The minimum optical phonon frequency and volume per atom of crystals that contain phosphorus

The following table summarises calculated minimum optical phonon frequency and volume per atom for 10 crystals that contain phosphorus, obtained with PBEsol in the unnamed code.

| crystal | min. optical phonon at Γ (cm⁻¹) | volume per atom (Å³) |
|---|---|---|
| La5As4P (Immm) | 63 | 28.146 |
| In5As2P3 (I-4m2) | 44 | 26.477 |
| AlIn3As2P2 (R3m) | 38 | 25.390 |
| NaHgP (P6_3mc) | 20 | 25.265 |
| AlInP2 (Pmn2_1) | 53 | 22.730 |
| Al4SbP3 (Cm) | 64 | 22.366 |
| MgSiP2 (I-42d) | 115 | 20.709 |
| Al2InP2N (P3m1) | 56 | 18.459 |
| Ta2As3P (Cm) | 126 | 17.166 |
| IrGeP (Pmn2_1) | 112 | 15.693 |

The volume per atom and the minimum optical phonon frequency broadly move in opposite directions. Where the volume per atom is larger, the minimum optical phonon frequency is usually lower. The trend does not hold for every pair. For La5As4P the volume per atom is 28.146 Å³, larger than the 25.265 Å³ of NaHgP, but the minimum optical phonon frequency of La5As4P is 63 cm⁻¹, which is higher than the 20 cm⁻¹ found for NaHgP.